This entry records the density, formation energy and volume per atom of 16 crystals of space group Cm that contain phosphorus. The values came from LDA calculations run in CP2K. The densities from LDA were likely slightly too high, since this method usually gives volumes slightly smaller than measured.

| crystal | density (g/cm³) | formation energy (eV/atom) | volume per atom (Å³) |
|---|---|---|---|
| AlIn4AsP4 | 4.7 | −0.287 | 24.3 |
| AlGaInP3 | 3.9 | −0.401 | 21.4 |
| Ga2In4As3P3 | 5.2 | −0.251 | 24.4 |
| Ti2As3P2Cl3 | 4.1 | −0.688 | 19.8 |
| Ga5BP6 | 4.2 | −0.361 | 18.1 |
| Al2Ga4SbAs2P3 | 4.4 | −0.371 | 21.8 |
| Al6AsP5 | 2.7 | −0.613 | 20.4 |
| AlB4PN4 | 2.3 | −0.892 | 11.2 |
| Al4SbAsP2 | 3.4 | −0.456 | 22.5 |
| Al5GaAs2P4 | 3.2 | −0.547 | 20.7 |
| Ga5InSb3P3 | 5.2 | −0.193 | 24.4 |
| Ni2AsPSe6 | 5.8 | −0.115 | 19.8 |
| Al2Ga4As3P3 | 4.3 | −0.425 | 21.0 |
| AlGa3InAsP4 | 4.3 | −0.397 | 21.2 |
| In7As2P3N2 | 5.7 | −0.113 | 22.3 |
| Al5Sb2As2P | 3.9 | −0.373 | 24.1 |

Crystals with a higher density mostly had a higher formation energy as well. Against this tendency, the formation energy of Ti2As3P2Cl3 (−0.688 eV/atom) was lower than that of Al4SbAsP2 (−0.456 eV/atom), even though Ti2As3P2Cl3 had the higher density (4.1 g/cm³ against 3.4 g/cm³).